The values in the table below are the Fermi velocity, degree of spin polarisation near the Fermi level and net spin moment per atom of 18 crystals that contain iron, calculated with PBE using FLEUR. I should add that the structures used here had already been relaxed with PBEsol. I included the mean atomic mass, though it comes from the formula alone and not from the calculations.

| crystal | structure | mean Fermi velocity (×10⁵ m/s) | degree of spin polarisation (%) | net moment per atom (μB) | mean atomic mass (u) |
|---|---|---|---|---|---|
| FePd3 | P4/mmm | 4.698 | 40 | 0.98 | 93.78 |
| Fe2CoPd | P4/mmm | 3.671 | 64 | 1.84 | 69.26 |
| FeNiPtIr | P2/m | 3.426 | 27 | 1.03 | 125.46 |
| FeNiIr2 | P-6m2 | 3.219 | 35 | 0.35 | 124.74 |
| FePt | I4_1/amd | 3.136 | 55 | 1.63 | 125.46 |
| FeNi2Pt | P2/m | 2.881 | 64 | 1.10 | 92.08 |
| FeNi3 | R-3m | 2.751 | 65 | 1.07 | 57.98 |
| FeNi2Pt | Pmmm | 2.750 | 56 | 1.09 | 92.08 |
| GaFe3 | Fm-3m | 2.617 | 40 | 1.48 | 59.31 |
| FeSi | rock salt | 2.600 | 63 | 0.60 | 41.97 |
| TiVFe2 | P4/mmm | 2.541 | 61 | 0.17 | 52.62 |
| Fe2CoNi | R-3m | 2.407 | 39 | 1.72 | 57.33 |
| VBeFe2 | Heusler | 2.393 | 67 | 0.21 | 42.91 |
| VFeC | P3m1 | 2.242 | 10 | 0.33 | 39.60 |
| FeTe | rock salt | 2.227 | 76 | 1.29 | 91.72 |
| TiFeSb | half-Heusler | 1.923 | 64 | 0.29 | 75.16 |
| CdFeSO | R3m | 1.840 | 56 | 0.94 | 54.08 |
| FeO | P4_2/mmc | 1.655 | 71 | 1.00 | 35.92 |

Of all the crystals in the table, FePd3 has the highest Fermi velocity, at 4.698 ×10⁵ m/s, while FeO has the lowest, at 1.655 ×10⁵ m/s. The mean atomic mass follows the Fermi velocity fairly well, in the sense that crystals whose Fermi velocity is higher mostly have a higher mean atomic mass too. FeSi and TiFeSb go against the trend. With a Fermi velocity of 2.600 ×10⁵ m/s, FeSi lies above TiFeSb at 1.923 ×10⁵ m/s, while its mean atomic mass is lower, at 41.97 u against 75.16 u. With a Fermi velocity of 2.242 ×10⁵ m/s, VFeC is almost level with FeTe at 2.227 ×10⁵ m/s, but the mean atomic mass is 39.60 u for VFeC and 91.72 u for FeTe.